## Density of states near the Fermi level and work function of films that contain carbon

Each of the 10 films that contain carbon in the table was calculated with WC in GPAW, and the columns give the density of states near the Fermi level and work function that came out. We did not relax the structures with the same method. They had been relaxed with PBEsol before these calculations.

```
crystal            crystal structure                    film  DOS within 0.2 eV of the Fermi level (states/eV per atom)  work function (eV)
LiC6(10-10)                   P6/mmm                  11.2 Å                                                      0.281                5.55
Si7C(010)                         Cm                   7.3 Å                                                      0.210                4.90
IrCS4(010)                    P2_1/c                   8.5 Å                                                      0.322                4.82
Si3C(11-20)                      R3m                   9.9 Å                                                      0.299                4.72
Ta10B3P5C2(11-20)                  –   8 Å, C at the surface                                                      0.535                4.27
TaVC2(110)                    P4/mmm                  10.8 Å                                                      0.516                3.96
ZrWC2(11-20)                   P-6m2                   9.3 Å                                                      0.533                3.85
TaNbC2(110)                   P4/mmm                  11.1 Å                                                      0.352                3.68
Y4Sc2C3(10-11)                     –  9 Å, Sc at the surface                                                      0.983                2.74
Y2C(10-11)                         –   9 Å, Y at the surface                                                      1.034                2.65
```

The work function and the density of states near the Fermi level broadly run against each other here. Where the work function is larger, the density of states near the Fermi level is mostly lower. Compare Ta10B3P5C2(11-20) with TaNbC2(110). Although Ta10B3P5C2(11-20) has a larger work function (4.27 eV versus 3.68 eV), its density of states near the Fermi level is higher (0.535 states/eV per atom versus 0.352 states/eV per atom). Sorted from the largest work function to the smallest work function, the list starts with LiC6(10-10) at 5.55 eV and ends with Y2C(10-11) at 2.65 eV.